Formation energy, Debye temperature and Poisson's ratio of crystals of space group R-3m

The table lists the formation energy, Debye temperature and Poisson's ratio of 11 crystals of space group R-3m, calculated with LDA in Quantum ESPRESSO 7.5. We take the mean atomic mass from the chemical formula. No calculation is needed for it.

```
crystal  formation energy (eV/atom)  elastic Debye temperature (K)  Poisson's ratio  mean atomic mass (u)
LiBiF4                      -2.6782                          259.1           0.3377                    49
AgBiF4                      -2.0586                          249.9           0.3643                    65
Ca2PCl                      -1.8232                          374.3           0.2423                    37
Ba2AsCl                     -1.7985                          201.9           0.2639                    96
Ca2PBr                      -1.7562                          327.8           0.2417                    48
Ca2PI                       -1.6240                          293.2           0.2399                    60
ScInN2                      -1.1613                          637.0           0.2473                    47
ScZr2B6                     -1.0454                         1010.0           0.1293                    32
Sc2ZrB6                     -0.9783                         1069.5           0.1241                    27
Hf2VB6                      -0.9288                          790.4           0.1619                    53
LiSbTe2                     -0.4477                          219.6           0.2461                    96
```

When we move to crystals whose mean atomic mass is higher, the Debye temperature mostly becomes lower. Hf2VB6 runs against this tendency: its mean atomic mass is higher than that of Ca2PCl (53 u against 37 u), yet its Debye temperature is higher (790.4 K against 374.3 K). If we average over the 3 crystals that contain boron, we obtain a Debye temperature of 956.6 K. The remaining crystals give 320.4 K.